The table we put together listed the band gap, shear modulus and volume per atom of 11 crystals of space group Immm that contain oxygen, all calculated with PBE in the unnamed code.

| crystal | band gap (eV) | shear modulus (GPa) | volume per atom (Å³) |
|---|---|---|---|
| HfSi3O8 | 3.634 | 138 | 9.3 |
| Zr3HfO8 | 3.617 | 95 | 13.0 |
| Si3GeO8 | 3.537 | 175 | 8.5 |
| Zr2HfO6 | 3.390 | 106 | 11.1 |
| Si3SnO8 | 3.286 | 142 | 9.2 |
| Mg3Zn2O5 | 2.490 | 86 | 9.8 |
| Mg3Cd2O5 | 1.315 | 71 | 11.3 |
| Li2Ag2SO | 1.144 | 9 | 17.7 |
| GeSnO4 | 0.722 | 94 | 11.2 |
| TiVW2O8 | 0.000 | 115 | 10.9 |
| Zr2NbO6 | 0.000 | 97 | 10.9 |

Looking down the shear modulus column, Si3GeO8 came out on top with 175 GPa, while Li2Ag2SO was at the other end with 9 GPa. Crystals whose shear modulus was higher usually had a volume per atom that was smaller, with some exceptions. Zr2HfO6 and Mg3Zn2O5 were among the cases that broke the trend. With 106 GPa, Zr2HfO6 had a shear modulus that was higher than the 86 GPa of Mg3Zn2O5, and still its volume per atom of 11.1 Å³ was larger than the 9.8 Å³ of Mg3Zn2O5. The 3 crystals that contain silicon had a mean shear modulus of 152 GPa, compared with 84 GPa for the others.